Mean nearest-neighbour distance and density of crystals that contain cadmium

The mean nearest-neighbour distance and density of 9 crystals that contain cadmium were calculated with PBE, using ABINIT, and are collected in the table.

| crystal | structure | mean nearest-neighbour distance (Å) | density (g/cm³) |
|---|---|---|---|
| Zn2Cd3HgSe6 | P3m1 | 2.5874 | 5.7 |
| HgCdSe2 | P-4m2 | 2.6926 | 6.5 |
| Zn2Cd3HgTe6 | P3m1 | 2.7781 | 5.8 |
| Cd2AsCl | P3m1 | 2.6472 | 4.5 |
| V3CdN | Pm-3m | 2.1754 | 7.1 |
| Zn2Cd3HgS6 | P3m1 | 2.4643 | 4.9 |
| MgCd2Se3 | P6_3mc | 2.6423 | 4.7 |
| In2CdSe4 | P-42m | 2.6511 | 5.1 |
| ZnCd2Te3 | I-4m2 | 2.7808 | 5.5 |

The table reveals no consistent connection between mean nearest-neighbour distance and density. The density ranges from 4.5 g/cm³ for Cd2AsCl to 7.1 g/cm³ for V3CdN. For Zn2Cd3HgS6 4.9 g/cm³, Zn2Cd3HgSe6 5.7 g/cm³, Zn2Cd3HgTe6 5.8 g/cm³, which differ only in one element taken down a group, the density grows steadily.

Not all of these crystals are necessarily accessible. Calculations of this kind do not decide the question, and some crystals exist only on paper.